## Films that contain nickel: maximum atomic spin moment, density of states near the Fermi level and work function

For 7 films that contain nickel, the table gives the maximum atomic spin moment, density of states near the Fermi level and work function as calculated with vdW-DF-cx in SIESTA 5.4.2. The crystal structures were relaxed beforehand with PBE, a different method from the one used for these values.

| crystal | crystal structure | film | max. spin moment of an atom (μB) | DOS within 0.2 eV of the Fermi level (states/eV per atom) | work function (eV) |
|---|---|---|---|---|---|
| Ni2Pd(11-20) | P-3m1 | 5.3 Å | 0.9 | 2.000 | 4.4 |
| NiPt(11-20) | WC type | 5.4 Å | 0.9 | 1.951 | 5.0 |
| Ni3Pt2(001) | C2/m | 4.2 Å | 0.9 | 1.877 | 4.6 |
| NiPd(100) | Pmmn | 8.1 Å | 0.9 | 1.829 | 4.5 |
| CoNiPt(001) | P2/m | 6.4 Å | 1.9 | 1.338 | 5.0 |
| FeNi(11-20) | WC type | 8.8 Å | 3.1 | 1.027 | 4.0 |
| Fe3Ni2(001) | Immm | 13.3 Å | 2.6 | 0.936 | 3.9 |

Of all the crystals listed, Ni2Pd(11-20) has the highest density of states near the Fermi level (2.000 states/eV per atom) and Fe3Ni2(001) the lowest (0.936 states/eV per atom). In most cases, a crystal with a higher density of states near the Fermi level has a smaller maximum atomic spin moment. The tendency does not hold for FeNi(11-20) and Fe3Ni2(001): FeNi(11-20) has the higher density of states near the Fermi level, 1.027 states/eV per atom against 0.936 states/eV per atom, but a larger maximum atomic spin moment, 3.1 μB against 2.6 μB.